Young's modulus, elastic constant C11 and mean nearest-neighbour distance calculated for crystals that contain aluminium

The table below gives the Young's modulus, elastic constant C11 and mean nearest-neighbour distance for 14 crystals that contain aluminium. All values were obtained from MACE-MPA-0+D3(BJ) calculations carried out in MACE 0.3.16. Calculations of this kind do not show whether all of these crystals can be made, and some of them exist only on paper.

| crystal | structure | Young's modulus (GPa) | C11 (GPa) | mean nearest-neighbour distance (Å) |
|---|---|---|---|---|
| AlInTe2 | P-6m2 | 32.48 | 58.6 | 2.71 |
| AlGa2Sb3 | P3m1 | 67.35 | 99.3 | 2.65 |
| Al2TeSe | P3m1 | 38.66 | 67.5 | 2.54 |
| Al3In2As3P2 | R3m | 79.81 | 130.9 | 2.45 |
| AlAs | zinc blende | 93.71 | 119.9 | 2.45 |
| YSc3AlN5 | R3m | 350.01 | 394.8 | 2.22 |
| Al2CS | P3m1 | 140.66 | 240.4 | 2.02 |
| AlInCdO4 | R3m | 107.64 | 204.9 | 2.00 |
| Sc2AlInO6 | R3 | 223.58 | 322.3 | 1.98 |
| YAl3O6 | R3 | 261.65 | 375.0 | 1.91 |
| AlN | zinc blende | 298.97 | 300.7 | 1.90 |
| ScAl3O6 | R3 | 295.94 | 406.2 | 1.89 |
| Mg4NbAlO8 | I-4 | 71.46 | 100.0 | 1.86 |
| AlNO4 | P3_121 | 115.70 | 126.5 | 1.45 |

Of all entries, the elastic constant C11 is highest for ScAl3O6, at 406.2 GPa, and lowest for AlInTe2, at 58.6 GPa. In general, the Young's modulus increases with the elastic constant C11, so that a higher elastic constant C11 mostly goes along with a higher Young's modulus. This trend is not without exceptions. YAl3O6 has a higher elastic constant C11 than AlN (375.0 GPa against 300.7 GPa), yet its Young's modulus is lower (261.65 GPa against 298.97 GPa). For the 3 crystals that contain scandium, we obtain a mean elastic constant C11 of 374.4 GPa, while the rest average 165.8 GPa.